In this example, 14 crystals of space group Fd-3m that contain oxygen are compared. Their maximum atomic spin moments were calculated with r2SCAN, using VASP 6.6.1. A different method, PBE+U, had been used to relax the crystal structures before these calculations were made. The column of mean atomic mass was not produced by the calculations. It is simply worked out from the formula.

| crystal | max. spin moment of an atom (μB) | mean atomic mass (u) |
|---|---|---|
| LiFeO2 | 4.12 | 23.7 |
| Mg2Mn2OF6 | 4.62 | 26.2 |
| Mg2Ni2OF6 | 1.74 | 26.9 |
| Sc2Mn2O7 | 2.94 | 28.3 |
| V2Ga2O7 | 0.90 | 32.1 |
| Mn2Cu2OF6 | 4.40 | 33.4 |
| Mn2Zn2OF6 | 4.58 | 33.7 |
| V2Ru2O7 | 1.97 | 37.8 |
| Mn2Ru2O7 | 4.45 | 38.5 |
| V2In2O7 | 0.97 | 40.3 |
| VInO2 | 2.00 | 49.4 |
| Lu2V2O7 | 1.02 | 51.3 |
| Ta2Co2O6F | 2.65 | 54.1 |
| Mn2Os2O7 | 4.53 | 54.8 |

If the maximum atomic spin moment and the mean atomic mass of the crystals are compared, no clear pattern is found. The largest maximum atomic spin moment in the table is found for Mg2Mn2OF6 (4.62 μB), and the smallest maximum atomic spin moment for V2Ga2O7 (0.90 μB).